Using VASP 6.6.1 with r2SCAN, band gaps were calculated for 7 crystals of space group P3_121. The table gives the results. Structures used here were first relaxed at the PBEsol level. No calculation lies behind the mean atomic mass. It is fixed by the composition in the formula.

```json
[
  {"crystal": "BaHgO2", "mean atomic mass (u)": 92.48, "band gap (eV)": 2.87},
  {"crystal": "HgS", "mean atomic mass (u)": 116.33, "band gap (eV)": 0.00},
  {"crystal": "BaZnO2", "mean atomic mass (u)": 58.68, "band gap (eV)": 2.88},
  {"crystal": "BeF2", "mean atomic mass (u)": 15.67, "band gap (eV)": 9.26},
  {"crystal": "BPO4", "mean atomic mass (u)": 17.63, "band gap (eV)": 7.92},
  {"crystal": "AlPO4", "mean atomic mass (u)": 20.33, "band gap (eV)": 6.34},
  {"crystal": "GaPO4", "mean atomic mass (u)": 27.45, "band gap (eV)": 5.31}
]
```

There is no exception here: the mean atomic mass falls strictly as the band gap rises. The 3 crystals that contain phosphorus have a mean band gap of 6.52 eV. The others average 3.75 eV. Between HgS (0.00 eV) and BeF2 (9.26 eV) lies the whole spread of band gap in this table. In BPO4 7.92 eV, AlPO4 6.34 eV, GaPO4 5.31 eV, only one element changes, moving down its group, and each step lowers the band gap.